Table of volume per atom and density of states near the Fermi level for crystals that contain gold

The table lists volume per atom and density of states near the Fermi level for 13 crystals that contain gold. All values are calculated with PBEsol in VASP 6.6.1.

```
crystal              volume per atom (Å³)  DOS within 0.2 eV of the Fermi level (states/eV per atom)
Cu2Au (cubic Laves)                13.226                                                       0.34
GaCu2Au (Heusler)                  13.705                                                       0.27
ZnAu2SnO4 (P-3m1)                  13.879                                                       0.64
Au3IrN (Pm-3m)                     14.875                                                       0.68
InCu2AgAu2 (I4mm)                  16.855                                                       0.34
InCuAg2Au (R3m)                    16.909                                                       0.29
HfAuGe (I4/mmm)                    17.742                                                       0.27
ScAu2 (cubic Laves)                18.882                                                       1.39
InAuSi (I4mm)                      19.068                                                       0.43
In2Au4PdSn (Pmm2)                  19.419                                                       0.32
LiLaAu4Ge4 (P4mm)                  20.213                                                       0.42
Zr5HfAgAu2 (Fmm2)                  20.387                                                       0.58
CdAu2GeSe4 (Amm2)                  25.810                                                       0.43
```

Mean density of states near the Fermi level: 0.31 states/eV per atom for the 4 crystals that contain copper, 0.57 states/eV per atom for the rest. Density of states near the Fermi level and volume per atom show no clear relation in this table.